Set: 11 crystals of space group F-43m. Quantities: minimum direct gap and formation energy. Source: PBEsol calculations in ABINIT 10.8.3. The column of mean atomic mass needs no calculation. The formula fixes it.

| crystal | minimum direct gap (eV) | mean atomic mass (u) | formation energy (eV/atom) |
|---|---|---|---|
| ZrSiO4 | 5.052 | 30.55 | -3.034 |
| HfSiO4 | 4.958 | 45.10 | -3.090 |
| TiSiO4 | 4.400 | 23.32 | -2.946 |
| SiGeO4 | 4.315 | 27.45 | -2.181 |
| ZnAl4CdO8 | 3.273 | 29.55 | -2.603 |
| KCaHfNbO6 | 2.497 | 44.66 | -2.970 |
| Si5PbN8 | 2.376 | 32.83 | -0.721 |
| MgIn4CdO8 | 1.478 | 51.71 | -1.697 |
| CaMgFeH6 | 1.477 | 14.03 | -0.475 |
| SrMgFeH6 | 1.395 | 19.31 | -0.414 |
| Be4TeO7 | 1.376 | 22.97 | -2.205 |

A larger minimum direct gap usually goes with a lower formation energy in this table. The trend fails for Si5PbN8 against Be4TeO7. Minimum direct gap: 2.376 eV and 1.376 eV. Formation energy: -0.721 eV/atom and -2.205 eV/atom. The formation energy of Si5PbN8 is higher despite the larger minimum direct gap. TiSiO4 -2.946 eV/atom, ZrSiO4 -3.034 eV/atom, HfSiO4 -3.090 eV/atom. Here one element moves down its group, and the formation energy falls each time. Group 1: the 8 crystals that contain oxygen, mean formation energy -2.591 eV/atom. Group 2: all others, mean formation energy -0.537 eV/atom.